## Table of density and mean nearest-neighbour distance for crystals of space group P4mm

The density and mean nearest-neighbour distance given here for 9 crystals of space group P4mm are calculated values, obtained with r2SCAN in GPAW.

| crystal | density (g/cm³) | mean nearest-neighbour distance (Å) |
|---|---|---|
| TaNbCo3Ru3 | 11.84 | 2.5977 |
| MgCdPb2O4 | 7.72 | 2.1742 |
| Sr2HfTiO6 | 6.31 | 2.0983 |
| CaTiPb2O6 | 7.06 | 2.0647 |
| BaTi2PbO6 | 6.96 | 2.0619 |
| ZrTiPb2O6 | 7.83 | 2.0330 |
| Ti2SnPbO6 | 6.44 | 1.9644 |
| Ti2GePbO6 | 5.91 | 1.9391 |
| Ti2SiPbO6 | 5.25 | 1.9123 |

Values of mean nearest-neighbour distance extend from 1.9123 Å, calculated for Ti2SiPbO6, up to 2.5977 Å, calculated for TaNbCo3Ru3. In most cases, the mean nearest-neighbour distance is larger where the density is higher.

The tendency is not followed by ZrTiPb2O6 and Sr2HfTiO6. Although the density of ZrTiPb2O6 is higher (7.83 g/cm³ against 6.31 g/cm³), its mean nearest-neighbour distance is smaller than that of Sr2HfTiO6 (2.0330 Å against 2.0983 Å). The mean nearest-neighbour distance increases at every step of the series Ti2SiPbO6 1.9123 Å, Ti2GePbO6 1.9391 Å, Ti2SnPbO6 1.9644 Å, in which a single element moves down its group. Some of these crystals exist only on paper, and calculations of this kind do not reveal whether all of them can be made.